# Calculated band gap, maximum atomic spin moment and mean nearest-neighbour distance for sheets that contain iodine

Below are band gap, maximum atomic spin moment and mean nearest-neighbour distance for 6 sheets that contain iodine. All values come from PBEsol calculations run in the unnamed code.

| crystal | band gap (eV) | max. spin moment of an atom (μB) | mean nearest-neighbour distance (Å) |
|---|---|---|---|
| CrIBr2 | 1.4 | 2.77 | 2.531 |
| CrI3 | 1.3 | 2.89 | 2.688 |
| CrIO | 0.2 | 2.38 | 2.195 |
| MnFeI4 | 0.0 | 4.36 | 2.800 |
| CoPd5I2 | 0.0 | 2.35 | 2.678 |
| Cr2I5Br | 1.3 | 2.79 | 2.615 |

Maximum atomic spin moment and mean nearest-neighbour distance mostly change together, with larger maximum atomic spin moments going along with larger mean nearest-neighbour distances. CrIBr2 and CoPd5I2 go against this. CrIBr2 has the larger maximum atomic spin moment (2.77 μB against 2.35 μB), yet its mean nearest-neighbour distance, 2.531 Å, is smaller than that of CoPd5I2, 2.678 Å. At 2.800 Å, the mean nearest-neighbour distance of MnFeI4 is the largest in the table. At 2.195 Å, that of CrIO is the smallest.